The table lists outward shift of the neighbours and defect formation energy for 12 point defects in crystals that contain tellurium, calculated with PBE+D3(BJ) in GPAW.

| crystal | crystal structure | defect | mean outward shift of neighbours (Å) | defect formation energy (eV) |
|---|---|---|---|---|
| Mo4TeSeS6 | Cm | Mo vacancy (site 4 of 4), cell of 23 atoms | −0.05 | 4.894 |
| HfSiTe | P4/nmm | Hf vacancy, cell of 23 atoms | −0.06 | 4.402 |
| Ga2TeSe | P3m1 | Ga vacancy (site 1 of 8), cell of 47 atoms | 0.03 | 2.714 |
| Ga8Te3Se3S2 | Pm | Te vacancy (site 2 of 3), cell of 31 atoms | −0.11 | 2.238 |
| GaInTe2 | P-6m2 | Te vacancy (next to 3 Ga), cell of 31 atoms | 0.85 | 2.106 |
| MnBi2Te4 | R-3m | Te-on-Mn antisite, cell of 28 atoms | 0.19 | 1.145 |
| Ga2TeS | P-6m2 | Te-on-S antisite, +1.5% biaxial strain in the (0001) plane, cell of 32 atoms | 0.11 | 0.581 |
| Nb2TeSe3 | P3m1 | Te-on-Se antisite (site 2 of 3), +1% biaxial strain in the (0001) plane, cell of 24 atoms | 0.11 | 0.568 |
| HfSnTe2Se2 | Pm | Sn-on-Te antisite (next to 2 Hf and 1 Sn), cell of 24 atoms | −0.15 | 0.423 |
| Hf2TeSe2S | P3m1 | Se-on-Te antisite, cell of 24 atoms | −0.04 | −0.782 |
| Mo2TeSeS2 | P3m1 | Se-on-Te antisite, cell of 24 atoms | −0.03 | −0.838 |
| Ga3InTe2S2 | P3m1 | S-on-Te antisite (site 1 of 2), cell of 32 atoms | −0.10 | −0.856 |

The largest outward shift of the neighbours in the table belongs to the Te vacancy in GaInTe2 (0.85 Å), the smallest outward shift of the neighbours to the Sn-on-Te antisite in HfSnTe2Se2 (−0.15 Å). A relation between defect formation energy and outward shift of the neighbours cannot be made out from these values. Among the 7 crystals that contain selenium, the outward shift of the neighbours averages −0.03 Å. The other crystals average 0.20 Å. All defects are in the neutral charge state, and their energies are given for exchange of atoms with the pure elements.